The table below gives band gaps for 8 crystals of space group R3m that contain nitrogen, calculated with optB88-vdW using SIESTA. The structures used here are not relaxed with the same method. They were relaxed earlier with PBE. The column with the mean atomic mass was not calculated. It is simply worked out from the chemical formula.

```
crystal,mean atomic mass (u),band gap (eV)
ZnSiN2,30.4,0.77
YScGa2N4,41.2,0.72
TiMoCN,42.5,0.00
ScGa2InN4,44.4,0.94
Ga4InN5,46.4,0.63
ZrMoCN,53.3,0.00
NbMoCN,53.7,0.00
HfMoCN,75.1,0.00
```

As a rule, the mean atomic mass is lower where the band gap is larger. This is a tendency, not a strict law. ScGa2InN4 and YScGa2N4 are an example where the tendency fails: the band gap of ScGa2InN4 is larger (0.94 eV against 0.72 eV), and still its mean atomic mass, 44.4 u, is higher than the 41.2 u found for YScGa2N4. The 4 crystals that contain molybdenum have a mean band gap of 0.00 eV. The others have a mean of 0.77 eV.